**Change in volume per atom, substitution energy and maximum gap near the Fermi level for aluminium-doped crystals**

The following table contains calculated change in volume per atom, substitution energy and maximum gap near the Fermi level for 14 aluminium-doped crystals. All calculations used r2SCAN and were run in VASP.

```
crystal     crystal structure                      defect  change in volume (%)  substitution energy (eV)  max. gap near the Fermi level (eV)
Mg2SiSnO6                  R3  Al-doped, cell of 40 atoms                  1.25                     1.662                               4.322
Si7Ge                   I-42m  Al-doped, cell of 32 atoms                  0.86                     0.927                               0.521
Si7Ge6C                    R3  Al-doped, cell of 28 atoms                  0.67                     0.704                               0.646
SiGe                       Cm  Al-doped, cell of 36 atoms                  0.67                     0.548                               0.597
SiPbC2                   P3m1  Al-doped, cell of 36 atoms                  0.62                    −0.070                               0.488
Si5Ge9                    R3m  Al-doped, cell of 42 atoms                  0.20                     0.344                               0.383
Mg2Zn3O5                 Imm2  Al-doped, cell of 30 atoms                  0.12                    −2.376                               1.933
Li2GePbS4               I-42m  Al-doped, cell of 32 atoms                  0.11                    −0.673                               2.558
Zn2BeCd3S6               P3m1  Al-doped, cell of 36 atoms                 −0.50                     0.173                               1.720
Si3Sn                   P-4m2  Al-doped, cell of 32 atoms                 −1.11                     0.119                               0.366
Si2Sn                   I-4m2  Al-doped, cell of 30 atoms                 −1.16                     0.264                               0.388
ZnSnSb2                 I-42d  Al-doped, cell of 32 atoms                 −1.45                    −0.164                               0.288
Cu2HgSnS4               I-42m  Al-doped, cell of 32 atoms                 −1.93                    −1.806                               0.247
Y2ScInN4                  R3m  Al-doped, cell of 32 atoms                 −1.97                    −1.653                               1.150
```

Crystals with a higher substitution energy generally also have a larger change in volume per atom, although the trend is not without exceptions. The trend does not hold for Al-doped Si2Sn and Al-doped Mg2Zn3O5. The substitution energy is higher for Al-doped Si2Sn (0.264 eV) than for Al-doped Mg2Zn3O5 (−2.376 eV), but the change in volume per atom of Al-doped Si2Sn, −1.16 %, is smaller than the 0.12 % of Al-doped Mg2Zn3O5.

The same departure from the trend is seen for Al-doped Zn2BeCd3S6 and Al-doped SiPbC2: the substitution energy is higher for Al-doped Zn2BeCd3S6 (0.173 eV) than for Al-doped SiPbC2 (−0.070 eV), but the change in volume per atom of Al-doped Zn2BeCd3S6 (−0.50 %) is smaller than that of Al-doped SiPbC2 (0.62 %). Averaged over the 8 crystals that contain silicon, the change in volume per atom is 0.25 %. For the other crystals the average is −0.94 %.

The defects considered are neutral. Defect energies are given with respect to the pure elements as the reservoirs for added or removed atoms.